Calculated maximum gap near the Fermi level and maximum atomic spin moment of point defects in crystals that contain silicon

The table lists the maximum gap near the Fermi level and maximum atomic spin moment of 9 point defects in crystals that contain silicon, as calculated with LDA in CP2K. Relaxation of the crystal structures had been carried out with PBE before these calculations.

| crystal | crystal structure | defect | max. gap near the Fermi level (eV) | max. spin moment of an atom (μB) |
|---|---|---|---|---|
| Cr2SiGeSe6 | – | In-doped, sheet, cell of 40 atoms | 0.484 | 3.35 |
| Ge2SiN4 | Pm | Ge vacancy (site 1 of 4), cell of 41 atoms | 2.233 | 1.00 |
| TiSi2O6 | C2 | P-doped, cell of 36 atoms | 1.457 | 0.87 |
| Zn2SiO4 | I-42d | Si vacancy, cell of 27 atoms | 1.877 | 0.85 |
| Si5GeN8 | Pm | N interstitial, cell of 43 atoms | 1.784 | 0.47 |
| Mg2SiO4 | spinel | Mg-on-Si antisite, cell of 56 atoms | 4.649 | 0.30 |
| Si3N4 | P6_3/m | N vacancy (site 1 of 2), cell of 27 atoms | 2.265 | 0.26 |
| Si3Ge3N8 | P31c | N vacancy (next to 3 Si), cell of 27 atoms | 2.234 | 0.25 |
| Si4Ge | C2/m | Si vacancy (site 2 of 4), cell of 29 atoms | 0.201 | 0.00 |

- In the present data, the maximum atomic spin moment and the maximum gap near the Fermi level are not related in any evident way.
- For the 5 crystals that contain germanium, the mean maximum gap near the Fermi level amounts to 1.387 eV. For all others it is 2.562 eV.
- Among the crystals listed, the Mg-on-Si antisite in Mg2SiO4 has the largest maximum gap near the Fermi level, at 4.649 eV, and the Si vacancy in Si4Ge the smallest, at 0.201 eV.